**Computed maximum shift of a host atom, outward shift of the neighbours and defect formation energy across point defects in crystals that contain lead**

In the following table, 11 point defects in crystals that contain lead are compared by their maximum shift of a host atom, outward shift of the neighbours and defect formation energy, each value calculated with PBEsol in the unnamed code.

```
crystal	crystal structure	defect	max. shift of a host atom (Å)	mean outward shift of neighbours (Å)	defect formation energy (eV)
PbSb2S3O3	Cm	Sb vacancy, cell of 26 atoms	1.755	0.47	4.16
SiPbTeC	–	Pb vacancy, sheet, cell of 35 atoms	0.329	0.32	3.27
Si3Ge6SnPb2	P31m	Pb-on-Si antisite (next to 3 Ge and 1 Pb), cell of 36 atoms	0.281	0.22	0.19
PbTiO3	P4mm	Pb-on-Ti antisite, +2% biaxial strain in the (001) plane, cell of 40 atoms	0.213	0.13	7.52
SnPbB2O6	R-3	Pb-on-Sn antisite, cell of 40 atoms	0.096	0.09	2.74
Ti4HgPbC2	P-6m2	Ti vacancy (site 1 of 2), cell of 31 atoms	0.088	0.09	4.22
Ca3La3Pb2	R-3m	Ca-on-La antisite, cell of 32 atoms	0.090	0.01	0.18
SnPbSe2	R-3m	Se-on-Sn antisite, cell of 28 atoms	0.271	0.00	2.06
Pb4TeSe3	Cmmm	Se vacancy (site 2 of 2), cell of 31 atoms	0.124	-0.04	2.28
Pb3SeS2	C2/m	S vacancy (site 1 of 3), cell of 35 atoms	0.110	-0.05	2.27
Pb8Te4Se3S	C2/m	S-on-Se antisite (site 1 of 2), cell of 32 atoms	0.062	-0.06	0.02
```

Where the maximum shift of a host atom is larger, the outward shift of the neighbours is mostly larger too. Against this trend, the Se vacancy in Pb4TeSe3 has a larger maximum shift of a host atom than the Ti vacancy in Ti4HgPbC2 (0.124 Å and 0.088 Å), but an outward shift of the neighbours that is smaller, -0.04 Å as opposed to 0.09 Å. Averaged over the 3 crystals that contain oxygen, the maximum shift of a host atom is 0.688 Å. For the remaining crystals the mean is 0.169 Å.

All defects considered here are neutral. Their energies refer to atoms exchanged with the pure elements.